## Results for crystals of space group P-3m1 that contain oxygen: density and volume per atom

The table lists density and volume per atom for 11 crystals of space group P-3m1 that contain oxygen, calculated with PBE in the unnamed code. The mean atomic mass is not a calculated result. It follows from the formula.

```
crystal  mean atomic mass (u)  density (g/cm³)  volume per atom (Å³)
Cu3O2                   44.53              7.2                  10.3
In2O                    81.88              6.3                  21.6
La2O                    97.94              6.0                  26.9
K2PtO2                  61.05              4.7                  21.4
Si3O2                   23.25              2.4                  15.8
Ca2RuO3                 38.20              5.2                  12.3
V2GeO2                  41.30              4.9                  13.9
Sc3NbO2                 43.30              5.0                  14.5
K2Nb2O                  56.00              3.5                  26.9
Mg2O                    21.54              2.6                  13.8
Ga2O                    51.81              4.8                  17.8
```

The mean atomic mass and the volume per atom tend to rise together, with some exceptions. The comparison between Cu3O2 and Si3O2 breaks the pattern. The mean atomic mass is 44.53 u for Cu3O2 and 23.25 u for Si3O2, but the volume per atom of Cu3O2, 10.3 Å³, is smaller than the 15.8 Å³ found for Si3O2.